I ran r2SCAN calculations in the unnamed code for 7 crystals that contain carbon, and the table gives the resulting volume per atom, density of states near the Fermi level and density. The mean atomic mass is not a result of the calculations. It follows directly from the formula.

```
crystal  structure  volume per atom (Å³)  mean atomic mass (u)  DOS within 0.2 eV of the Fermi level (states/eV per atom)  density (g/cm³)
VAlC2         R-3m                   9.2                    25                                                       0.22            4.622
AlMoC2       P-6m2                  11.5                    37                                                       0.22            5.310
NbV5C3        P31m                  11.4                    43                                                       0.42            6.229
V2GeC     P6_3/mmc                  11.7                    47                                                       0.60            6.599
NbRuMoC      P-6m2                  13.3                    75                                                       0.58            9.415
HfTiCN        R-3m                  11.0                    63                                                       0.31            9.542
Ta3C2     P6_3/mmc                  13.3                   113                                                       0.55           14.175
```

There is a general tendency for the volume per atom to be larger in crystals whose mean atomic mass is higher, with some departures. An exception is HfTiCN: its mean atomic mass (63 u) is higher than that of AlMoC2 (37 u), yet its volume per atom (11.0 Å³) is smaller than that of AlMoC2 (11.5 Å³). Averaged over the 3 crystals that contain vanadium, the volume per atom is 10.8 Å³. For the rest of the table the mean is 12.3 Å³.